## Computed minimum direct gaps for crystals of two elements

The following table summarizes the minimum direct gaps of 10 crystals of two elements, as calculated with VASP at the PBE+rVV10L level. The atomic positions and cell parameters had been optimized with PBE+D3(BJ) before these calculations were performed. The mean atomic mass was obtained from the formula and not from the calculations.

<table>
<tr><th>crystal</th><th>structure</th><th>minimum direct gap (eV)</th><th>mean atomic mass (u)</th></tr>
<tr><td>Ta2O5</td><td>P2_1/m</td><td>3.2</td><td>63</td></tr>
<tr><td>WS3</td><td>P4/ncc</td><td>0.8</td><td>70</td></tr>
<tr><td>Nb2O5</td><td>P2_1/m</td><td>2.9</td><td>38</td></tr>
<tr><td>GaSe</td><td>P6_3/mmc</td><td>0.8</td><td>74</td></tr>
<tr><td>GaTe</td><td>P-6m2</td><td>0.4</td><td>99</td></tr>
<tr><td>Se5S</td><td>C2</td><td>0.7</td><td>71</td></tr>
<tr><td>GaS</td><td>P6_3/mmc</td><td>1.5</td><td>51</td></tr>
<tr><td>V2O5</td><td>P2_1/m</td><td>1.8</td><td>26</td></tr>
<tr><td>Se5O</td><td>C2</td><td>1.1</td><td>68</td></tr>
<tr><td>MoSe2</td><td>P6_3/mmc</td><td>1.5</td><td>85</td></tr>
</table>

On the whole, crystals with a larger minimum direct gap are found to have a lower mean atomic mass. This tendency does not hold for MoSe2 and WS3. Although MoSe2 has the larger minimum direct gap of the two (1.5 eV against 0.8 eV), its mean atomic mass, 85 u, is higher than that of WS3, 70 u. The smallest minimum direct gap is obtained for GaTe, with 0.4 eV, and the largest for Ta2O5, with 3.2 eV.